Results of a calculation of lattice parameter a, elastic constant C12 and elastic constant C11 for crystals with the cubic Laves structure

The following table gives calculated values of lattice parameter a, elastic constant C12 and elastic constant C11 for 8 crystals with the cubic Laves structure. The calculations were carried out in UPET at the PET-OMat-S level.

| crystal | a (Å) | C12 (GPa) | C11 (GPa) |
|---|---|---|---|
| ScNi2 | 6.894 | 111 | 207.86 |
| Au2Pb | 8.111 | 83 | 89.72 |
| ScAl2 | 7.588 | 38 | 186.91 |
| YPt2 | 7.687 | 121 | 223.46 |
| ThMg2 | 8.552 | 28 | 86.43 |
| LaAl2 | 8.153 | 24 | 139.22 |
| YAl2 | 7.877 | 31 | 163.77 |
| ZrMo2 | 7.613 | 150 | 249.50 |

The calculated lattice parameter a reaches its largest value for ThMg2, namely 8.552 Å, and its smallest for ScNi2, namely 6.894 Å. The lattice parameter a and the elastic constant C11 broadly move in opposite directions, so that crystals whose lattice parameter a is larger usually have a lower elastic constant C11.

An exception to the trend appears when YPt2 is compared with ScAl2. The lattice parameter a of YPt2, 7.687 Å, is larger than that of ScAl2, 7.588 Å, and still its elastic constant C11 is higher, 223.46 GPa against 186.91 GPa. In the results for ZrMo2 and ScNi2, the expected ordering is broken once more, as the elastic constant C11 of ZrMo2, 249.50 GPa, is higher than the 207.86 GPa of ScNi2, even though ZrMo2 has the larger lattice parameter a, with 7.613 Å compared with 6.894 Å. In ScAl2 7.588 Å, YAl2 7.877 Å, LaAl2 8.153 Å, where only one element changes from one member of its group to the next, the lattice parameter a becomes larger step by step.